The minimum direct gaps in this table come from PW91 calculations in VASP and cover 6 crystals of space group R3. The crystal structures were relaxed with PBE before these calculations. Mean atomic masses are not from the calculations but from the formulas.

\begin{tabular}{lrr}
\hline
crystal & minimum direct gap (eV) & mean atomic mass (u) \\
\hline
Sc3GaO6 & 4.3 & 30.1 \\
Li2TaAsO6 & 3.2 & 36.6 \\
GaIn3O6 & 1.3 & 51.0 \\
Zn2GeSnO6 & 1.8 & 41.8 \\
Al3GaO6 & 4.7 & 24.7 \\
Na2Nb2S3O3 & 1.3 & 37.6 \\
\hline
\end{tabular}

Averaged over the 3 crystals that contain gallium, the minimum direct gap is 3.4 eV, against 2.1 eV for the rest. On the whole, mean atomic mass falls as minimum direct gap rises in this table, with some exceptions. Zn2GeSnO6 does not fit the trend. Compared with Na2Nb2S3O3, its minimum direct gap is larger (1.8 eV against 1.3 eV), while its mean atomic mass is higher (41.8 u against 37.6 u).